This data set contains 8 point defects in crystals that contain arsenic. For each, SevenNet 0.13.0 with SevenNet-0 provides the calculated outward shift of the neighbours, defect formation energy and maximum shift of a host atom.

```
crystal      crystal structure                                                                                         defect  mean outward shift of neighbours (Å)  defect formation energy (eV)  max. shift of a host atom (Å)
SrPd2As2                I4/mmm                                                                   As vacancy, cell of 24 atoms                                  0.35                          1.02                           0.48
AlGa4As5                   I-4                                                    As vacancy (next to 4 Ga), cell of 39 atoms                                 -0.42                          2.61                           0.42
Ga2In2AsPN2                 Pm                                                     In vacancy (site 4 of 4), cell of 23 atoms                                  0.37                          1.85                           0.45
Sr2AgPtAs2               P-6m2                                             Ag-on-As antisite (next to 3 Ag), cell of 24 atoms                                  0.15                          1.69                           0.15
Al2AsP                     R3m  Al vacancy (next to 1 As and 3 P), +1.2% biaxial strain in the (0001) plane, cell of 51 atoms                                 -0.21                          2.96                           0.38
Al6Sb2As3P                Pmm2                                                     Al vacancy (site 1 of 6), cell of 23 atoms                                 -0.34                          2.87                           0.37
B2SbAs                   P-4m2                                                                   Sb vacancy, cell of 31 atoms                                 -0.19                          4.10                           0.93
Ga4In2Sb5As                 Pm                                                     Ga vacancy (site 3 of 4), cell of 23 atoms                                 -0.52                          1.36                           1.90
```

At 0.37 Å, the outward shift of the neighbours of the In vacancy in Ga2In2AsPN2 is the largest in the table. The Ga vacancy in Ga4In2Sb5As sits at the other end with -0.52 Å. We see no clear link between the outward shift of the neighbours and the defect formation energy across this table.

The defects are neutral, and their energies refer to atoms exchanged with the pure elements.